## A data brief on crystals that contain neodymium: net spin moment per atom, formation energy and mean nearest-neighbour distance

We calculated the net spin moment per atom, formation energy and mean nearest-neighbour distance of 8 crystals that contain neodymium with PBE, using VASP 6.6.1. The results are summarized in the table.

```
crystal,structure,net moment per atom (μB),formation energy (eV/atom),mean nearest-neighbour distance (Å)
NdY2ClO4,P4/mmm,0.373,-3.211,2.380
NdFe3B4,Pm,0.766,-0.205,1.990
NdNi2Ge2,I4/mmm,0.724,-0.641,2.546
NdMn6Si3Ge3,P3m1,1.071,-0.321,2.502
NdB6,Pm-3m,0.506,-0.475,1.849
NdNiO3,cubic perovskite,0.573,-2.020,2.051
NdAlO3,R-3c,0.600,-3.249,2.007
Nd2Zn3Tl3,Pmmm,0.940,-0.205,3.214
```

As a rule, the formation energy is higher where the net spin moment per atom is larger, though the trend is not strict. Compare NdAlO3 with NdB6: the net spin moment per atom is 0.600 μB for NdAlO3 and 0.506 μB for NdB6, so NdAlO3 has the larger net spin moment per atom. Its formation energy, however, is lower, -3.249 eV/atom against -0.475 eV/atom. The mean formation energy is -2.827 eV/atom among the 3 crystals that contain oxygen and -0.369 eV/atom among those that do not.